Using PBEsol in the unnamed code, we calculated the density of states near the Fermi level, change in volume per atom and distance to the site's neighbours of 14 point defects in crystals that contain platinum, and the results are listed below.

```
crystal      crystal structure                      defect  DOS within 0.4 eV of the Fermi level (states/eV per atom)  change in volume (%)  mean distance to neighbours (Å)
Pt2Si3Sn2C3               P3m1   N-doped, cell of 40 atoms                                                       0.23                −0.339                           1.7719
MgPt5P                  P4/mmm  As-doped, cell of 28 atoms                                                       0.42                 1.099                           2.4784
FeCo3Ni3Pt               P-4m2  Cu-doped, cell of 32 atoms                                                       1.08                 0.238                           2.5556
Fe3Co5Pt8                 Amm2                      10% Mn                                                       1.04                 0.627                           2.6617
PtIr6                     Immm                    14.3% Co                                                       1.01                −0.583                           2.6896
AlCu3Pt4                I4/mmm  Au-doped, cell of 32 atoms                                                       0.42                 0.491                           2.7034
Ga3Pt2                   P-3m1                     3.7% Cd                                                       0.24                 0.907                           2.7116
Al6Ni3PtRu2             P4/mmm                    8.33% Ge                                                       0.44                 0.483                           2.7538
PtSi                      Pnma                      25% Zr                                                       0.47                 6.893                           2.7739
MnPt7                    Fm-3m  Mg-doped, cell of 32 atoms                                                       1.05                 0.294                           2.7757
Pt2W                      Immm  Nb-doped, cell of 27 atoms                                                       0.51                 0.453                           2.7777
TiPt3                 P6_3/mmc                    2.78% Au                                                       0.57                 0.286                           2.7843
ZnAgPt2                 P4/mmm  Cd-doped, cell of 32 atoms                                                       0.42                 0.325                           2.7848
Pt                         fcc  Lu-doped, cell of 36 atoms                                                       1.37                 0.935                           2.7920
```

No clear pattern connects change in volume per atom with distance to the site's neighbours across the table. The table spans change in volume per atom values from −0.583 % for PtIr6 with 14.3% Co up to 6.893 % for PtSi with 25% Zr.